A worked example: bulk modulus, density, mean nearest-neighbour distance and minimum optical phonon frequency in crystals of four elements

Each row of the table is one of 11 crystals of four elements, and the columns give the bulk modulus, density, mean nearest-neighbour distance and minimum optical phonon frequency. These values were obtained by calculation with PET-MAD-S 1.6 in UPET.

\begin{tabular}{lrrrr}
\hline
crystal & bulk modulus (GPa) & density (g/cm³) & mean nearest-neighbour distance (Å) & min. optical phonon at Γ (cm⁻¹) \\
\hline
TaWCN (Pmn2\_1) & 290.44 & 15.16 & 2.19 & 140 \\
Sc2AlGa3N6 (P3m1) & 238.38 & 5.78 & 2.12 & 86 \\
YScInN3 (Imm2) & 182.03 & 6.24 & 2.30 & 128 \\
TiVMoSi6 (P2) & 169.68 & 5.12 & 2.50 & 184 \\
Si3GeSnC3 (Pmm2) & 150.54 & 4.79 & 2.01 & 105 \\
MgZr4GeC2 (P-6m2) & 96.29 & 5.65 & 2.50 & 65 \\
AlGa3InAs5 (Imm2) & 62.92 & 5.04 & 2.48 & 52 \\
Li4CuAsF3 (P6/mmm) & 42.87 & 3.24 & 1.99 & 60 \\
KMg2GaS4 (I-42m) & 42.01 & 2.54 & 2.42 & 98 \\
MgCdHgTe3 (P3m1) & 37.21 & 5.72 & 2.82 & 14 \\
CsKICl (R3m) & 13.45 & 3.23 & 3.38 & 56 \\
\hline
\end{tabular}

Sort the rows by density and the bulk modulus mostly climbs along with it, so a higher density usually means a higher bulk modulus. MgCdHgTe3 and Si3GeSnC3 run against this tendency. MgCdHgTe3 has the higher density of the two (5.72 g/cm³ and 4.79 g/cm³), while its bulk modulus is lower (37.21 GPa and 150.54 GPa). A mean bulk modulus of 236.95 GPa for the 3 crystals that contain nitrogen stands against 76.87 GPa for all the others. The highest bulk modulus belongs to TaWCN (290.44 GPa), the lowest to CsKICl (13.45 GPa). Sc2AlGa3N6 and MgCdHgTe3 have nearly the same density, 5.78 g/cm³ and 5.72 g/cm³, but clearly different bulk modulus: 238.38 GPa against 37.21 GPa.